Calculated mean nearest-neighbour distance, work function and density of states near the Fermi level of films that contain hafnium

This section turns to 8 films that contain hafnium, whose mean nearest-neighbour distance, work function and density of states near the Fermi level were computed with PBE as implemented in GPAW 26.7.0 and are listed in the table that follows.

```
crystal,crystal structure,film,mean nearest-neighbour distance (Å),work function (eV),DOS within 0.2 eV of the Fermi level (states/eV per atom)
ZrHfNiP(010),P2_1/m,3.6 Å,2.4330,3.58,1.2
ZrHf3(10-10),–,"11 Å, Zr at the surface",3.1142,3.69,1.3
Hf2Nb(11-20),–,"10 Å, Nb at the surface",2.8815,3.90,1.8
HfSi(001),Pnma,7.9 Å,2.5603,4.03,0.8
Sc2Zr3Hf3(0001),–,"10 Å, Zr at the surface",3.0095,4.11,1.3
ScHfRu2(110),P4/mmm,9.1 Å,2.7175,4.18,0.9
ZrHfRu2(110),–,"9 Å, Zr at the surface",2.7451,4.25,0.7
HfAlRu2(110),–,"9 Å, Al at the surface",2.6379,4.55,0.6
```

The largest work function in the table is found for HfAlRu2(110), namely 4.55 eV, and the smallest for ZrHfNiP(010), namely 3.58 eV. As a rough tendency, rather than a strict rule, the density of states near the Fermi level is lower for those crystals whose work function is larger. Hf2Nb(11-20) runs against this tendency: its work function of 3.90 eV is larger than that of ZrHfNiP(010) (3.58 eV), yet its density of states near the Fermi level, 1.8 states/eV per atom, is higher than the 1.2 states/eV per atom found for ZrHfNiP(010). The mean work function is 4.33 eV among the 3 crystals that contain ruthenium and 3.86 eV among those that do not.